## Crystals of the NiAs type that contain phosphorus: volume per atom, density of states near the Fermi level, lattice parameter c and Fermi velocity

This section collects volume per atom, density of states near the Fermi level, lattice parameter c and Fermi velocity for 7 crystals of the NiAs type that contain phosphorus. The values are results of PBE calculations carried out with CP2K 2026.2.

<table>
<tr><th>crystal</th><th>volume per atom (Å³)</th><th>DOS within 0.2 eV of the Fermi level (states/eV per atom)</th><th>c (Å)</th><th>mean Fermi velocity (×10⁵ m/s)</th></tr>
<tr><td>BP</td><td>10.4</td><td>0.27</td><td>5.0768</td><td>10.539</td></tr>
<tr><td>CrP</td><td>12.3</td><td>0.64</td><td>5.9760</td><td>3.336</td></tr>
<tr><td>MoP</td><td>14.6</td><td>0.44</td><td>6.4330</td><td>5.850</td></tr>
<tr><td>AlP</td><td>16.2</td><td>0.16</td><td>5.7723</td><td>5.969</td></tr>
<tr><td>NbP</td><td>16.3</td><td>0.66</td><td>6.3428</td><td>3.667</td></tr>
<tr><td>GaP</td><td>17.5</td><td>0.38</td><td>6.1360</td><td>7.243</td></tr>
<tr><td>InP</td><td>21.8</td><td>0.38</td><td>6.6374</td><td>6.560</td></tr>
</table>

- The lattice parameter c ranges from 5.0768 Å for BP to 6.6374 Å for InP.
- The lattice parameter c and the volume per atom tend to rise together: a larger lattice parameter c usually comes with a larger volume per atom.
- An exception is found in MoP and GaP. The lattice parameter c is 6.4330 Å for MoP and 6.1360 Å for GaP, so MoP has the larger lattice parameter c, while its volume per atom, 14.6 Å³, is smaller than that of GaP, 17.5 Å³.